Each row of the table is one of 12 point defects in crystals that contain selenium. The columns give the gap between filled and empty levels, maximum shift of a host atom, outward shift of the neighbours and defect formation energy from PBE calculations. The unnamed code was used for all of them.

```
crystal        crystal structure                                                            defect  gap between filled and empty levels (eV)  max. shift of a host atom (Å)  mean outward shift of neighbours (Å)  defect formation energy (eV)
Sn4Se7S                        –           S-on-Se antisite (site 4 of 7), sheet, cell of 36 atoms                                      0.81                           0.03                                   0.0                        −0.040
Zn6SeS5                       Cm                  Se-on-S antisite (site 2 of 5), cell of 24 atoms                                      1.72                           0.09                                   0.1                         0.271
Cu2GeSe3                      Cc                        Cu vacancy (site 1 of 2), cell of 35 atoms                                      0.00                           0.12                                  −0.1                         0.328
Zn3Hg3Te2Se3S               P31m                                      Se vacancy, cell of 35 atoms                                      0.58                           2.21                                  −0.2                         1.177
Be3CdHgSe5                  Imm2                               Se-on-Hg antisite, cell of 50 atoms                                      1.04                           0.34                                   0.1                         1.278
Tl3AsSe2S                     Cm                                      As vacancy, cell of 27 atoms                                      0.00                           1.88                                  −0.7                         1.749
Zn5TeSe3S                   Imm2                        Zn vacancy (site 2 of 5), cell of 29 atoms                                      0.72                           0.62                                  −0.2                         2.166
PtSn2Se3S3                     –  S-on-Sn antisite (next to 3 S and 3 Se), sheet, cell of 27 atoms                                      1.04                           0.18                                  −0.1                         2.449
Sc3BiTe3Se2S                   –                Te vacancy (next to 3 Sc), sheet, cell of 19 atoms                                      0.00                           0.29                                   0.3                         2.637
Cd8TeSe3S4                    Pm                 Te-on-Cd antisite (site 3 of 8), cell of 32 atoms                                      0.08                           0.31                                   0.1                         2.785
AlInHgSe2S2                   C2                                      In vacancy, cell of 34 atoms                                      0.45                           1.03                                  −0.6                         3.315
Be4Se3S                    P-43m                                       S vacancy, cell of 63 atoms                                      1.90                           0.08                                  −0.1                         5.186
```

There is no clear tendency linking the defect formation energy to the maximum shift of a host atom here. The S vacancy in Be4Se3S has the highest defect formation energy here, 5.186 eV. The S-on-Se antisite in Sn4Se7S has the lowest, −0.040 eV.